The density of states near the Fermi level, volume per atom and lattice parameter c of 7 crystals of space group P6/mmm that contain boron are tabulated below. I obtained them from calculations with optB88-vdW, carried out in CP2K.

```
crystal  DOS within 0.2 eV of the Fermi level (states/eV per atom)  volume per atom (Å³)   c (Å)
ZrB2                                                         0.104                10.306  3.5597
HfB2                                                         0.101                 9.934  3.4996
NbB2                                                         0.361                 9.402  3.3774
TaB2                                                         0.354                 9.198  3.3514
AlB2                                                         0.126                 8.595  3.2998
TiB2                                                         0.145                 8.572  3.2461
VB2                                                          0.424                 7.882  3.0546
```

If I list the crystals in order of lattice parameter c, the list is also in order of volume per atom, from start to end. The volume per atom ranges from 7.882 Å³ for VB2 to 10.306 Å³ for ZrB2. I see no steady direction in the volume per atom along VB2 7.882 Å³, NbB2 9.402 Å³, TaB2 9.198 Å³, although only one element moves down its group from one crystal to the next.